This brief covers 15 films with (0001) faces. For each, it gives band gap and electron affinity. The values come from PBE0@PBE calculations run in GPAW 26.7.0. All crystal structures come from an earlier relaxation with PBEsol.

\begin{tabular}{lrrrr}
\hline
crystal & crystal structure & film & band gap (eV) & electron affinity (eV) \\
\hline
CO2(0001) & P3\_121 & 4.6 Å & 8.5 & 2.55 \\
Al2O3(0001) & – & 9 Å, Al at the surface & 7.3 & 1.09 \\
Al3GaO6(0001) & – & 9 Å, Ga at the surface & 6.5 & 1.59 \\
AlGaO3(0001) & R-3 & 8.8 Å & 6.3 & 2.07 \\
MgGeO3(0001) & R-3 & 9.2 Å & 6.3 & 1.30 \\
GeO2(0001) & P3\_121 & 9.5 Å & 6.2 & 3.80 \\
SiO2(0001) & P3\_121 & 5.5 Å & 6.2 & 3.84 \\
Ga2O3(0001) & R-3c & 4.5 Å & 4.9 & 2.93 \\
SnO2(0001) & P3\_121 & 10.4 Å & 4.1 & 5.01 \\
GaInO3(0001) & R-3 & 14.1 Å & 4.1 & 3.79 \\
Al2S3(0001) & R-3c & 5.4 Å & 3.7 & 3.30 \\
In2O3(0001) & R-3c & 9.7 Å & 3.5 & 4.58 \\
In2S3(0001) & R-3c & 8.8 Å & 3.4 & 4.44 \\
Rh2O3(0001) & R-3c & 9.2 Å & 2.4 & 4.04 \\
CaMg2Bi2(0001) & P-3m1 & 22.8 Å & 1.8 & 2.57 \\
\hline
\end{tabular}

Sorting by band gap roughly reverses the order by electron affinity. The crystals with a larger band gap mostly show a smaller electron affinity. Not every pair fits. For SnO2(0001), the band gap is 4.1 eV, larger than the 1.8 eV of CaMg2Bi2(0001). Its electron affinity of 5.01 eV is larger than the 2.57 eV of CaMg2Bi2(0001). For electron affinity, SnO2(0001) leads with 5.01 eV. Al2O3(0001) comes last with 1.09 eV.